Formation energies for crystals that contain tantalum

For a first look at crystals that contain tantalum, the table shows the formation energies of 9 of them, as calculated with rVV10 in Quantum ESPRESSO 7.5. One column is different from the rest: the mean atomic mass follows from the formula and is not a calculated result.

```
crystal         structure  mean atomic mass (u)  formation energy (eV/atom)
TaWTe4              P-3m1                145.86                      −0.061
Ta2W2Te3Se2S3        P3m1                113.88                      −0.510
TaWSe4              P-3m1                113.45                      −0.582
Ta2NbWTe3Se2S3       P3m1                106.30                      −0.623
Ta2Nb2Te3Se2S3       P3m1                 98.72                      −0.717
Ta2WN3                P-6                 97.96                      −0.773
TaWS4               P-3m1                 82.17                      −1.013
TaNbS4              P-6m2                 67.02                      −1.170
Ta2NbN3               P-6                 82.80                      −1.208
```

There is a tendency here: a higher mean atomic mass usually goes along with a higher formation energy. Ta2NbN3 and TaWS4 go against this. With 82.80 u, Ta2NbN3 has the higher mean atomic mass (for TaWS4 it is 82.17 u), but the formation energy of Ta2NbN3, −1.208 eV/atom, is lower than that of TaWS4, −1.013 eV/atom.